We start from a table of 9 crystals that contain selenium. The columns give the mean nearest-neighbour distance, formation energy and maximum zone-centre phonon frequency without LO shift, which were obtained from PBEsol calculations run in the unnamed code.

| crystal | structure | mean nearest-neighbour distance (Å) | formation energy (eV/atom) | max. phonon at Γ, no LO shift (cm⁻¹) |
|---|---|---|---|---|
| InAgSe2 | P3m1 | 2.5778 | -0.2950 | 214 |
| Ag2HgGeSe4 | I-42m | 2.4829 | -0.1718 | 259 |
| FeSeO4 | Cmcm | 1.7843 | -0.9109 | 742 |
| CdPbSe2 | P3m1 | 2.7027 | -0.4011 | 179 |
| Li3BiSe3 | R3c | 2.5388 | -0.8814 | 402 |
| Cd2HgSe3 | P3m1 | 2.6398 | -0.4466 | 187 |
| Pb2Se3S | Fmm2 | 2.5773 | -0.3189 | 355 |
| ZnAu2SiSe4 | I-4 | 2.3980 | -0.2217 | 369 |
| TaVSe5 | P-1 | 2.4336 | -0.5149 | 293 |

If we sort by maximum zone-centre phonon frequency without LO shift, FeSeO4 comes out on top with 742 cm⁻¹ and CdPbSe2 ends up last with 179 cm⁻¹. As a rule, a larger mean nearest-neighbour distance tends to come with a lower maximum zone-centre phonon frequency without LO shift in this table, though not in every case. Compare Li3BiSe3 and TaVSe5. Li3BiSe3 has the larger mean nearest-neighbour distance, 2.5388 Å against 2.4336 Å. But its maximum zone-centre phonon frequency without LO shift, 402 cm⁻¹, is higher than the 293 cm⁻¹ of TaVSe5.